**Calculated mean nearest-neighbour distance, elastic constant C44 and longitudinal speed of sound of crystals that contain gallium**

The table lists the mean nearest-neighbour distance, elastic constant C44 and longitudinal speed of sound of 18 crystals that contain gallium, calculated with MACE-MPA-0 in MACE 0.3.16.

| crystal | structure | mean nearest-neighbour distance (Å) | C44 (GPa) | longitudinal speed of sound (km/s) |
|---|---|---|---|---|
| AlGaS3 | R-3 | 2.3946 | 16 | 5.82 |
| Ga3In5Pd4 | P-43m | 2.7196 | 19 | 3.43 |
| Na2GaInS4 | I-4 | 2.4520 | 21 | 4.12 |
| Ga2AgAsSe2 | I-4m2 | 2.5156 | 21 | 3.77 |
| SrGa2 | P6/mmm | 2.8342 | 28 | 4.17 |
| Al2Ga6As7N | P3m1 | 2.3746 | 28 | 4.82 |
| AlGaAu | half-Heusler | 2.6469 | 35 | 3.78 |
| AlGaBi2O6 | R3 | 2.0085 | 41 | 4.61 |
| La2GaNi8Cu | P-6m2 | 2.5317 | 56 | 4.91 |
| GaIr | CsCl type | 2.6429 | 70 | 4.48 |
| Lu3GaO6 | R3 | 2.0921 | 70 | 5.24 |
| Sc2Ga5InN8 | P-42m | 2.0070 | 77 | 6.22 |
| CrGaO3 | R3c | 1.9509 | 81 | 7.59 |
| AlGaIn2N4 | P-42m | 1.9902 | 85 | 6.02 |
| GaFe3C | Pm-3m | 2.0466 | 89 | 6.88 |
| AlGaRu2 | P4/mmm | 2.6155 | 104 | 6.09 |
| Sc5Ga2N7 | R-3m | 2.2082 | 105 | 8.53 |
| Sc5GaN6 | P-3m1 | 2.2222 | 121 | 9.02 |

In most cases, the crystal with the higher longitudinal speed of sound also has the higher elastic constant C44. Counterexample: AlGaS3 and AlGaAu. Longitudinal speed of sound: 5.82 km/s and 3.78 km/s. Elastic constant C44: 16 GPa and 35 GPa. So AlGaS3 has the higher longitudinal speed of sound and yet the lower elastic constant C44.